The maximum atomic spin moment and Fermi velocity given here for 11 crystals of two elements are results of vdW-DF-C09 calculations carried out with SIESTA.

| crystal | structure | max. spin moment of an atom (μB) | mean Fermi velocity (×10⁵ m/s) |
|---|---|---|---|
| TiCo | CsCl type | 0.072 | 3.1 |
| NiPt3 | Cu3Au type | 0.726 | 3.0 |
| VTe2 | CdI2 type | 1.124 | 2.3 |
| CoMo3 | P4/mmm | 1.176 | 3.4 |
| CoCu3 | P4/mmm | 1.334 | 3.0 |
| CoCu | Cmmm | 1.516 | 3.1 |
| CoPt | P4/mmm | 1.792 | 3.9 |
| Fe3Si | Cu3Au type | 2.078 | 2.2 |
| Fe3Co | P4/mmm | 2.539 | 3.5 |
| Fe2Ni | antifluorite | 2.789 | 2.6 |
| MnTe | NiAs type | 3.880 | 3.7 |

No clear relation between the Fermi velocity and the maximum atomic spin moment is seen in this table. CoPt has the highest Fermi velocity of the table, 3.9 ×10⁵ m/s, and Fe3Si the lowest, 2.2 ×10⁵ m/s. Crystals that contain cobalt, 6 in number, have a mean Fermi velocity of 3.3 ×10⁵ m/s. For the others the mean is 2.8 ×10⁵ m/s.